## Table of density and mean nearest-neighbour distance for crystals that contain aluminium

We calculate the density and mean nearest-neighbour distance of 6 crystals that contain aluminium with PBEsol+U, using the unnamed plane-wave code, and collect the results in the table below. Note the difference in origin: the calculations give the other values, while the formula gives the mean atomic mass.

| crystal | structure | density (g/cm³) | mean atomic mass (u) | mean nearest-neighbour distance (Å) |
|---|---|---|---|---|
| La2AlFeO6 | Fm-3m | 6.7 | 45.66 | 2.0485 |
| AlInCdO4 | R3m | 6.2 | 45.46 | 1.9947 |
| ZnAlInO4 | R3m | 5.7 | 38.74 | 1.9489 |
| AlGaCu2Te4 | I-4 | 5.6 | 91.77 | 2.5805 |
| AlCuTe2 | I-42d | 5.3 | 86.43 | 2.5846 |
| MgAlInO4 | R3m | 4.9 | 32.87 | 1.9438 |

The mean nearest-neighbour distance ranges from 1.9438 Å for MgAlInO4 up to 2.5846 Å for AlCuTe2. In general, a larger mean nearest-neighbour distance goes with a higher mean atomic mass in this table. AlCuTe2 does not fit this tendency: its mean nearest-neighbour distance is larger than that of AlGaCu2Te4 (2.5846 Å against 2.5805 Å), yet its mean atomic mass is lower, 86.43 u against 91.77 u.